### Crystals of two elements compared by mean nearest-neighbour distance, Debye temperature, bulk modulus and density

Calculated values only: mean nearest-neighbour distance, Debye temperature, bulk modulus and density of 13 crystals of two elements, obtained with UPET at the PET-MAD-S 1.6 level.

```
crystal              mean nearest-neighbour distance (Å)  elastic Debye temperature (K)  bulk modulus (GPa)  density (g/cm³)
ThBi (CsCl type)                                  3.4147                         116.15                67.4             11.9
LaPd3 (Cu3Au type)                                2.9684                         259.90               105.3             10.3
MgAg2 (cubic Laves)                               2.8981                         232.10                72.3              6.8
InAs (NiAs type)                                  2.8579                         170.45                66.8              6.8
AuPt (R-3m)                                       2.8220                         176.85               182.7             19.9
SiSn3 (P-4m2)                                     2.6900                         223.55                47.0              5.1
Cu3Ge (Cu3Au type)                                2.5973                         305.22               119.7              8.8
FeTe2 (Pnnm)                                      2.5509                         360.86                93.1              8.1
GaAs (R-3m)                                       2.4528                         310.94                62.3              5.2
Pd2Si (Pnnm)                                      2.4418                         263.45               131.2              9.0
Be2C (antifluorite)                               1.8734                        1628.37               177.4              2.5
TcO3 (ReO3 type)                                  1.8662                         735.89               227.4              4.7
SiO2 (rutile)                                     1.7590                        1193.75               288.9              4.3
```

The Debye temperature ranges from 116.15 K for ThBi to 1628.37 K for Be2C. A larger mean nearest-neighbour distance tends to come with a lower Debye temperature in this set. Not every pair fits. LaPd3 has 2.9684 Å for the mean nearest-neighbour distance and AuPt has 2.8220 Å, but the Debye temperature of LaPd3 (259.90 K) is higher than that of AuPt (176.85 K). With mean nearest-neighbour distances of 1.8734 Å and 1.8662 Å, Be2C and TcO3 are close, but their Debye temperatures of 1628.37 K and 735.89 K are not.